## Minimum direct gaps computed for a set of crystals of two elements

For 7 crystals of two elements, the minimum direct gaps were calculated with TM in VASP and are given in the table. The structures were not relaxed with the method used here but with r2SCAN+rVV10. The mean atomic mass column is derived from the formula, not from the calculations.

<table>
<tr><th>crystal</th><th>structure</th><th>minimum direct gap (eV)</th><th>mean atomic mass (u)</th></tr>
<tr><td>GeSe</td><td>Pnma</td><td>0.913</td><td>76</td></tr>
<tr><td>PtS2</td><td>P6_3mc</td><td>1.157</td><td>86</td></tr>
<tr><td>WSe2</td><td>R3m</td><td>1.604</td><td>114</td></tr>
<tr><td>ZrS2</td><td>P6_3mc</td><td>1.626</td><td>52</td></tr>
<tr><td>WS2</td><td>R3m</td><td>1.873</td><td>83</td></tr>
<tr><td>CO2</td><td>Pa-3</td><td>6.910</td><td>15</td></tr>
<tr><td>CO2</td><td>rutile</td><td>7.096</td><td>15</td></tr>
</table>

The largest minimum direct gap in the table belongs to CO2 (rutile), at 7.096 eV, and the smallest to GeSe, at 0.913 eV. A higher mean atomic mass mostly goes with a smaller minimum direct gap in this table. Compared with GeSe, WSe2 goes against the tendency. Its mean atomic mass is higher (114 u against 76 u), but its minimum direct gap is larger (1.604 eV against 0.913 eV). The mean minimum direct gap is 1.552 eV for the 3 crystals that contain sulfur and 4.131 eV for the others.